**Computed mean nearest-neighbour distance, ionisation energy and electron affinity for a set of sheets that contain tin**

We calculated the mean nearest-neighbour distance, ionisation energy and electron affinity of 11 sheets that contain tin with PBE+D3(BJ), using CP2K, and collect the results in the table below.

```
crystal,form,mean nearest-neighbour distance (Å),ionisation energy (eV),electron affinity (eV)
GeSnC2,single layer,1.921,4.700,2.91
Ge3SnC4,single layer,1.897,4.777,2.71
Sn3Se2S4,single layer,2.628,6.252,5.30
GeSnSe4,2 layers,2.631,5.912,5.87
SnS2,4 layers,2.599,6.497,5.34
SnAsSe,single layer,2.538,5.771,4.01
SnSe2,single layer,2.744,5.972,5.22
GeSnO4,single layer,1.990,8.586,6.14
SnO2,"parallel, O over a deeper O",2.141,8.566,6.85
GeSn3C4,single layer,1.970,4.633,3.23
SnC,single layer,2.077,4.575,3.36
```

With an ionisation energy of 8.586 eV, GeSnO4 stands at the upper end of the range, while SnC, at 4.575 eV, marks the lower end. A higher ionisation energy is, for most of the crystals, accompanied by a larger electron affinity. For Ge3SnC4 and SnC the trend is reversed: Ge3SnC4 has the higher ionisation energy of the two (4.777 eV against 4.575 eV), while its electron affinity is smaller (2.71 eV against 3.36 eV). A further exception concerns Sn3Se2S4 and GeSnSe4: Sn3Se2S4 has the higher ionisation energy (6.252 eV against 5.912 eV), yet its electron affinity of 5.30 eV is smaller than the 5.87 eV found for GeSnSe4. The 4 crystals that contain carbon have a mean ionisation energy of 4.671 eV, compared with 6.794 eV for the remaining crystals.